Density and mean nearest-neighbour distance, crystals of space group Cmcm

For 9 crystals of space group Cmcm, density and mean nearest-neighbour distance as calculated with PET-OMat-S using UPET. The mean atomic mass is not calculated but taken from the formula.

```
crystal  density (g/cm³)  mean atomic mass (u)  mean nearest-neighbour distance (Å)
SrPd               5.785                  97.0                                 3.01
Na2AuAs            5.641                  79.5                                 2.77
TiAl2              3.489                  33.9                                 2.73
LuSi               8.321                 101.5                                 2.68
Cu2Pt             13.487                 107.4                                 2.61
TiCu2              7.197                  58.3                                 2.58
BaCoSO             5.015                  61.1                                 2.31
LiCu2F5            3.797                  28.6                                 1.92
CdSeO4             4.623                  42.6                                 1.77
```

The highest density belongs to Cu2Pt at 13.487 g/cm³, the lowest density to TiAl2 at 3.489 g/cm³. Where density is higher, mean atomic mass is mostly higher as well. Against the trend, TiCu2 has a higher density than Na2AuAs, 7.197 g/cm³ against 5.641 g/cm³, while its mean atomic mass of 58.3 u is lower than the 79.5 u of Na2AuAs. Although its atoms are heavier, Na2AuAs has the lower density of the two. Its volume per atom, 23.39 Å³ compared with 13.46 Å³ for TiCu2, more than offsets the extra mass. For the 3 crystals that contain copper, the mean density is 8.160 g/cm³, compared with 5.479 g/cm³ for the rest.